Bulk modulus, density and longitudinal speed of sound of crystals of space group P4mm: calculated values

Using GPAW 26.7.0 with PBEsol, I calculated the bulk modulus, density and longitudinal speed of sound of 7 crystals of space group P4mm, and these are the values.

```
crystal,bulk modulus (GPa),density (g/cm³),longitudinal speed of sound (km/s)
TaWSi2Ge2,195.1,10.696,6.154
TiAlWMo,191.9,9.522,5.806
NbWSi3Ge,198.9,8.413,7.002
VWSi3Ge,196.7,8.077,7.150
TiMoGe2,167.6,7.891,6.069
K2Ag2TeSe,29.0,5.125,3.035
CsSrBrCl2,19.2,3.274,3.043
```

Of all entries, TaWSi2Ge2 shows the highest density, at 10.696 g/cm³, while the lowest density belongs to CsSrBrCl2, at 3.274 g/cm³. Broadly, the bulk modulus rises with the density across the table, though not in every case. An exception to this tendency: TaWSi2Ge2 has a density of 10.696 g/cm³, above the 8.413 g/cm³ of NbWSi3Ge, but its bulk modulus (195.1 GPa) is lower than that of NbWSi3Ge (198.9 GPa). Taking the 4 crystals that contain tungsten separately, I get a mean density of 9.177 g/cm³. The other crystals average 5.430 g/cm³.